I used GPAW 26.7.0 with PBE to calculate the surface energy and work function for 13 films that contain lead. The table gives the values I obtained.

```
crystal	crystal structure	film	surface energy (J/m²)	work function (eV)
K2SiPbTe4(010)	C2/m	10.5 Å	-0.011	3.96
GeSn2Pb(11-20)	P3m1	9.2 Å	0.319	3.89
SiGePb4(101)	P4/mmm	12.4 Å	0.361	3.70
GePb2C(10-10)	P6_3mc	7.1 Å	0.369	4.26
InPb(11-20)	R-3m	3.5 Å	0.390	3.85
WPb2(0001)	P6_222	10.1 Å	0.473	4.18
PdPb2(101)	I4/mcm	6.8 Å	0.515	3.87
PtPb(10-10)	NiAs type	3.8 Å	0.625	4.07
SiGe2Pb(010)	Cm	8.4 Å	0.663	4.57
CaZrGa2Pb2(010)	Amm2	6.5 Å	0.754	3.91
Si6SnPb(11-20)	R3m	12.3 Å	0.787	4.69
Sc2Pb(10-10)	P6_3/mmc	4.4 Å	1.035	3.71
Hf2SiPb(100)	Pmn2_1	7.9 Å	1.237	3.83
```

The work function and the surface energy do not seem to be related in any clear way here. I found that InPb(11-20) and Hf2SiPb(100) are very close in work function, with 3.85 eV and 3.83 eV, while the surface energy is 0.390 J/m² for the first and 1.237 J/m² for the second.